**Computed band gaps for crystals of three elements**

The table lists the band gaps of 12 crystals of three elements, calculated with PBE0@PBE in GPAW 26.7.0. The calculations were performed on structures relaxed beforehand with PBEsol. Unlike the other columns, the mean atomic mass is determined by the formula alone and was not calculated.

| crystal | band gap (eV) | mean atomic mass (u) |
|---|---|---|
| CaMgO2 (R-3m) | 6.87 | 24.1 |
| Hf3Si3N8 (R3) | 4.77 | 52.3 |
| MgZnO2 (Pmc2_1) | 4.61 | 30.4 |
| MgZnTe2 (Cm) | 3.11 | 86.2 |
| KClF2 (R-3m) | 6.06 | 28.1 |
| GeSnO4 (F-43m) | 4.73 | 42.6 |
| Ba3B2As4 (P2_12_12_1) | 2.61 | 81.5 |
| HfSiO4 (F-43m) | 7.16 | 45.1 |
| Ge3Sn3N8 (R-3m) | 2.30 | 49.0 |
| TaAlO4 (I-4m2) | 4.82 | 45.3 |
| RbClO4 (P4_2/nmc) | 8.40 | 30.8 |
| Ga2AsN (Cm) | 1.83 | 57.1 |

The largest band gap in the table belongs to RbClO4 (8.40 eV), the smallest band gap to Ga2AsN (1.83 eV). A larger band gap is, for most entries, accompanied by a lower mean atomic mass. HfSiO4 and MgZnO2 run counter to this tendency. With 7.16 eV, HfSiO4 has a larger band gap than MgZnO2 with 4.61 eV, but a higher mean atomic mass: 45.1 u compared with 30.4 u. The comparison of MgZnTe2 with Ge3Sn3N8 also departs from the trend. Although the band gap of MgZnTe2 is larger (3.11 eV compared with 2.30 eV), its mean atomic mass of 86.2 u is higher than the 49.0 u found for Ge3Sn3N8. For the crystals that contain oxygen, 6 in number, the band gap averages 6.10 eV. The others average 3.45 eV.